### Crystals that contain copper: elastic constant C44 and density

The table lists the elastic constant C44 and density of 8 crystals that contain copper, calculated with MACE-MPA-0 in MACE 0.3.16. The mean atomic mass in the table is taken from the chemical formula, not from the calculations.

| crystal | C44 (GPa) | mean atomic mass (u) | density (g/cm³) |
|---|---|---|---|
| NiCuRu (I4mm) | 114.77 | 74 | 10.07 |
| CuHgTeS (P-4m2) | 6.77 | 106 | 6.75 |
| CoCu (P-3m1) | 49.01 | 61 | 8.91 |
| Sc3CuTe2S3 (P-62m) | 2.96 | 61 | 3.06 |
| Co2Cu2Ru (I4/mmm) | 110.62 | 69 | 9.54 |
| Al2Co2Cu (P3m1) | 41.73 | 47 | 5.85 |
| Mg3Cu3As4 (P-43m) | 25.92 | 56 | 4.61 |
| Ni3Cu3Sb2 (P-4m2) | 46.33 | 76 | 9.23 |

The highest elastic constant C44 in the table belongs to NiCuRu, at 114.77 GPa. The lowest elastic constant C44 belongs to Sc3CuTe2S3, at 2.96 GPa. Where the elastic constant C44 is higher, the density is usually higher as well. The tendency does not hold for CoCu and Ni3Cu3Sb2. The elastic constant C44 of CoCu is higher, 49.01 GPa against 46.33 GPa, but its density, 8.91 g/cm³, is lower than that of Ni3Cu3Sb2, 9.23 g/cm³.